The following table holds results for 6 crystals that contain arsenic, namely their static permittivity, electronic permittivity and band gap. These were computed with PBEsol in Quantum ESPRESSO.

| crystal | static relative permittivity | electronic relative permittivity | band gap (eV) |
|---|---|---|---|
| MgSiAs2 (Pna2_1) | 12.4 | 10.2 | 1.34 |
| Al5GaAs6 (Pmm2) | 12.2 | 10.2 | 1.31 |
| B2AsP (P3m1) | 9.6 | 9.5 | 0.89 |
| ScAlAs2 (P3m1) | 13.4 | 9.9 | 1.46 |
| Al5AsP4 (I-4) | 10.8 | 8.6 | 1.41 |
| B6As (R-3m) | 8.2 | 7.7 | 2.63 |

- The two ends of the static permittivity column are ScAlAs2, whose value of 13.4 is the highest, and B6As, whose value of 8.2 is the lowest.
- In this table, a higher electronic permittivity mostly goes along with a higher static permittivity.
- One exception is Al5GaAs6 compared with ScAlAs2: its electronic permittivity is higher, 10.2 against 9.9, but its static permittivity of 12.2 is lower than the 13.4 of ScAlAs2.
- If only the 3 crystals that contain aluminium are considered, the mean static permittivity is 12.1. The remaining crystals give a mean of 10.1.